# Crystals that contain phosphorus: formation energy and band gap

The table lists formation energy and band gap for 10 crystals that contain phosphorus, calculated with LDA in ABINIT 10.8.3. The mean atomic mass is not a calculated result. It follows from the formula.

| crystal | mean atomic mass (u) | formation energy (eV/atom) | band gap (eV) |
|---|---|---|---|
| Pd2As3P (P1) | 78 | −0.324 | 0.26 |
| Mo3P2C (R32) | 60 | −0.419 | 0.00 |
| AlInP2 (R3m) | 51 | −0.388 | 1.23 |
| AlGa5AsP5 (Cm) | 50 | −0.275 | 0.50 |
| PdAsP (Cc) | 71 | −0.373 | 0.46 |
| CaAuP (half-Heusler) | 89 | −0.688 | 0.00 |
| In4BiP3 (P-43m) | 95 | −0.083 | 0.00 |
| Al2AsP (R3m) | 40 | −0.536 | 1.24 |
| MgVPO6 (Cm) | 22 | −2.661 | 2.20 |
| MgAgP (half-Heusler) | 54 | −0.214 | 0.00 |

Crystals with a higher mean atomic mass mostly have a smaller band gap. Against the tendency: mean atomic mass 78 u for Pd2As3P and 54 u for MgAgP, band gap 0.26 eV and 0.00 eV. The band gap of Pd2As3P is thus larger despite its higher mean atomic mass.